The table below gives the mean nearest-neighbour distance, minimum direct gap and formation energy for 11 crystals that contain molybdenum. All values were obtained from r2SCAN+rVV10 calculations carried out in the unnamed plane-wave code. The calculations leave open whether all of the crystals considered can be made, as some of them exist only on paper.

| crystal | structure | mean nearest-neighbour distance (Å) | minimum direct gap (eV) | formation energy (eV/atom) |
|---|---|---|---|---|
| WMoTe4 | Cm | 2.72 | 1.1 | -0.192 |
| W2Mo2Te5Se2S | Cm | 2.58 | 1.0 | -0.392 |
| Mo2Te3S | Cm | 2.56 | 1.1 | -0.467 |
| WMoTeSe3 | Cm | 2.56 | 1.2 | -0.549 |
| W2Mo2TeSe7 | Cm | 2.54 | 1.3 | -0.615 |
| W3MoSe8 | P-6m2 | 2.53 | 1.3 | -0.650 |
| MoSe2 | R3m | 2.53 | 1.6 | -0.755 |
| MoS2 | P6_3/mmc | 2.40 | 1.7 | -1.070 |
| W2MoO6 | P3m1 | 2.03 | 1.4 | -2.087 |
| MoPbO4 | I4_1/a | 1.91 | 3.0 | -2.005 |
| ZnMoO4 | P2/c | 1.85 | 2.5 | -2.035 |

The largest mean nearest-neighbour distance in the table belongs to WMoTe4 (2.72 Å) and the smallest mean nearest-neighbour distance to ZnMoO4 (1.85 Å). A higher formation energy is, for most of the crystals, accompanied by a larger mean nearest-neighbour distance. This trend is not without exceptions. MoPbO4 has a higher formation energy than W2MoO6 (-2.005 eV/atom against -2.087 eV/atom), yet its mean nearest-neighbour distance is smaller (1.91 Å against 2.03 Å).